Computed electron affinity, band gap and ionisation energy for single layers

Here we look at 12 single layers. For each one, r2SCAN+rVV10 calculations in VASP gave the electron affinity, band gap and ionisation energy shown in the table. All structures had first been relaxed with a separate method, PBEsol.

| crystal | electron affinity (eV) | band gap (eV) | ionisation energy (eV) |
|---|---|---|---|
| TaNbPdS6 | 5.8 | 0.00 | 5.8 |
| SnSe2 | 5.2 | 1.07 | 6.3 |
| BiSbS3 | 5.1 | 0.98 | 6.1 |
| Bi2Se3 | 5.0 | 1.20 | 6.2 |
| ZrPtS4 | 4.9 | 1.42 | 6.3 |
| CoPS4 | 4.9 | 1.14 | 6.0 |
| BiSbSe3 | 4.9 | 0.86 | 5.7 |
| HfPtS4 | 4.9 | 1.51 | 6.4 |
| Bi2Sb4Se9 | 4.8 | 0.81 | 5.7 |
| ZrS3 | 4.8 | 1.43 | 6.2 |
| BiSbN2F2 | 4.4 | 2.19 | 6.6 |
| BiSbTe3 | 4.2 | 1.05 | 5.3 |

Compare the ionisation energy and band gap columns: a higher ionisation energy tends to go with a larger band gap. One pair that goes against it is TaNbPdS6 (ionisation energy 5.8 eV, band gap 0.00 eV) and BiSbTe3 (ionisation energy 5.3 eV, band gap 1.05 eV). TaNbPdS6 has the higher ionisation energy, yet its band gap is smaller. The highest ionisation energy in the table belongs to BiSbN2F2 (6.6 eV), the lowest to BiSbTe3 (5.3 eV).